## Calculated bulk modulus, elastic constant C44 and mean nearest-neighbour distance for crystals of space group P4/nmm that contain nitrogen

The table below lists the bulk modulus, elastic constant C44 and mean nearest-neighbour distance of 9 crystals of space group P4/nmm that contain nitrogen, calculated with r2SCAN in the unnamed code.

| crystal | bulk modulus (GPa) | C44 (GPa) | mean nearest-neighbour distance (Å) |
|---|---|---|---|
| ZrVN | 232.10 | 136.5 | 2.11 |
| HfNbN | 220.37 | 117.4 | 2.20 |
| TaVN | 297.42 | 129.6 | 2.13 |
| LaMgBN | 95.79 | 56.3 | 1.97 |
| ThNCl | 89.03 | 30.8 | 2.64 |
| TaSeN | 188.86 | 59.8 | 2.37 |
| ThBrN | 36.03 | 23.8 | 2.68 |
| TaSN | 221.71 | 58.3 | 2.28 |
| TaNbN | 269.56 | 90.9 | 2.24 |

In the table, TaVN has the highest bulk modulus and ThBrN the lowest, with values of 297.42 GPa and 36.03 GPa respectively. In most cases, a crystal with a higher elastic constant C44 also has a higher bulk modulus, though this should be read as a tendency rather than a strict rule.

The tendency does not hold for ZrVN and TaVN. With a higher elastic constant C44 (136.5 GPa against 129.6 GPa), ZrVN still has a lower bulk modulus (232.10 GPa against 297.42 GPa). For the 4 crystals that contain tantalum, the mean bulk modulus is 244.39 GPa, and for all the others it is 134.66 GPa.